### Calculated minimum direct gaps for crystals of four elements

Table of minimum direct gaps, calculated with LDA+U in Quantum ESPRESSO, covering 9 crystals of four elements. Geometries: taken from a prior relaxation with r2SCAN. Unlike the other columns, the mean atomic mass follows from the formula alone.

```
crystal     structure  minimum direct gap (eV)  mean atomic mass (u)
Y4Zr3HfO14       R-3m                     2.88                 46.90
HfTi2Pb3O9       Pmm2                     2.67                 69.32
NaLaCo4O8       F-43m                     2.33                 37.54
Cs2SrV4O12     P4/mmm                     2.62                 39.43
Cs2BaV4O12     P4/mmm                     2.74                 42.05
Y4HfGe3O14       R-3m                     3.70                 44.36
SrCaTi2O6       Fm-3m                     2.12                 31.94
Zn2Al3InO8         Cm                     2.55                 32.47
Cs2CaV4O12     P4/mmm                     2.49                 36.93
```

Of all entries, Y4HfGe3O14 shows the largest minimum direct gap (3.70 eV) and SrCaTi2O6 the smallest (2.12 eV). Where the mean atomic mass is higher, the minimum direct gap tends to be larger as well. The trend fails for HfTi2Pb3O9 and Y4HfGe3O14. Although the mean atomic mass of HfTi2Pb3O9 is higher (69.32 u, against 44.36 u), its minimum direct gap is smaller, at 2.67 eV against 3.70 eV.